Listed here are 6 crystals of space group Pmmm together with their lattice parameter b, lattice parameter a and density of states near the Fermi level. The values were computed with SCAN in GPAW 26.7.0.

| crystal | b (Å) | a (Å) | DOS within 0.2 eV of the Fermi level (states/eV per atom) |
|---|---|---|---|
| TiTaW2 | 4.407 | 3.18 | 1.1 |
| TaW2Mo | 4.465 | 3.18 | 0.4 |
| TaVW2 | 4.433 | 3.15 | 0.9 |
| TiAl3 | 3.942 | 2.97 | 0.5 |
| Al3Ag | 4.018 | 2.82 | 0.3 |
| Al3Ni | 3.550 | 2.75 | 0.4 |

Averaged over the 3 crystals that contain tantalum, the lattice parameter a is 3.17 Å, against 2.85 Å for the remaining crystals. A larger lattice parameter a mostly goes together with a larger lattice parameter b in this table. Against the tendency, TiTaW2 shows a larger lattice parameter a than TaVW2 (3.18 Å against 3.15 Å) together with a smaller lattice parameter b (4.407 Å against 4.433 Å).